For this entry we calculated the Drude plasma energy, product of resistivity and mean free path and density of states near the Fermi level of 12 crystals of two elements, using revPBE as implemented in FLEUR MaX-R8.1. We did not relax the structures again here. They come from an earlier relaxation with PBEsol.

```
crystal	Drude plasma energy (eV)	resistivity × mean free path (×10⁻¹⁶ Ω m²)	DOS within 0.2 eV of the Fermi level (states/eV per atom)
TiMo (CsCl type)	8.64	3.65	1.7
LaAg (CsCl type)	5.19	10.22	1.1
ScAg (CsCl type)	5.01	10.27	0.8
CuPd (CsCl type)	5.96	8.78	0.6
MgPd (CsCl type)	7.60	8.12	0.4
AlNi (CsCl type)	7.18	7.28	0.4
AlAg (P4/mmm)	8.27	8.21	0.4
SnAs (rock salt)	8.84	9.32	0.3
TiRu (CsCl type)	4.95	14.58	0.3
AlRh (CsCl type)	4.93	16.94	0.3
TiOs (CsCl type)	4.60	18.46	0.2
YAs (rock salt)	2.43	59.54	0.1
```

Of all the entries, YAs has the largest product of resistivity and mean free path, at 59.54 ×10⁻¹⁶ Ω m², and TiMo has the smallest, at 3.65 ×10⁻¹⁶ Ω m². There is a rough trend in the table: a larger product of resistivity and mean free path mostly comes with a lower Drude plasma energy. An exception to watch for is SnAs. Its product of resistivity and mean free path of 9.32 ×10⁻¹⁶ Ω m² is above the 7.28 ×10⁻¹⁶ Ω m² of AlNi, and still its Drude plasma energy (8.84 eV) is higher than that of AlNi (7.18 eV).